The table lists the volume per atom, band gap, static permittivity and estimated Vickers hardness of 10 crystals that contain nitrogen. All values were calculated with PBE in VASP.

| crystal | volume per atom (Å³) | band gap (eV) | static relative permittivity | estimated Vickers hardness (GPa) |
|---|---|---|---|---|
| BN (zinc blende) | 6.0 | 4.5 | 7 | 57.87 |
| InB3N4 (P-43m) | 8.2 | 3.4 | 14 | 21.38 |
| Al3BN4 (P-43m) | 9.4 | 3.4 | 10 | 21.97 |
| BN (wurtzite) | 6.0 | 5.2 | 7 | 57.85 |
| AlB3N4 (P-43m) | 7.1 | 3.6 | 9 | 36.06 |
| AlGaB2N4 (P3m1) | 8.6 | 3.5 | 11 | 19.56 |
| AlN (wurtzite) | 10.6 | 4.0 | 9 | 18.33 |
| Si3Ge3N8 (R3) | 10.7 | 2.8 | 11 | 18.44 |
| SiGe5N8 (F-43m) | 9.9 | 1.9 | 16 | 25.95 |
| Al2GaB2N5 (R3m) | 9.0 | 2.9 | 11 | 15.50 |

In most pairs of crystals, the one with the larger band gap has the lower static permittivity. Compare InB3N4 with Si3Ge3N8. InB3N4 has the larger band gap of the two, 3.4 eV against 2.8 eV. Its static permittivity is still higher, 14 against 11. This pair is an exception.